### Computed volume per atom, static permittivity and electronic permittivity, crystals that contain hydrogen

I used the unnamed code with r2SCAN to calculate the volume per atom, static permittivity and electronic permittivity of the 14 crystals that contain hydrogen in this table. These calculations do not tell me whether all of these crystals can be made. Some of them exist only on paper.

```
crystal    structure  volume per atom (Å³)  static relative permittivity  electronic relative permittivity
K2HF          P4/mmm                 20.16                           6.4                              2.24
NaH2N           Fddd                 11.25                           5.0                              2.41
LiH2N           Fddd                  7.86                           6.1                              2.59
RbH        rock salt                 27.06                           7.5                              2.64
CsRb3H4        Pm-3m                 28.64                           8.6                              2.70
Cs3RbH4        Pm-3m                 31.32                           9.8                              2.81
K2MgH4        I4/mmm                 15.54                           7.2                              2.96
LiHS            Ama2                 15.72                           4.9                              2.98
Ca2PH3O6       P-62m                 10.41                          12.0                              2.98
YHO2          Pmn2_1                 11.57                          11.7                              3.39
NaLi3H4        Pm-3m                  9.75                          22.2                              3.44
LuHO2         Pmn2_1                 10.87                          11.6                              3.49
Ac2PH2Br       P-3m1                 22.54                          15.3                              6.50
Ac2AsH2Br      P-3m1                 23.16                          15.2                              6.76
```

There is no clear tendency linking electronic permittivity and volume per atom among these entries. Similar electronic permittivity does not mean similar volume per atom here: LiH2N (2.59, 7.86 Å³) and RbH (2.64, 27.06 Å³). Averaged over the 3 crystals that contain rubidium, the volume per atom is 29.01 Å³. For the rest it is 14.44 Å³.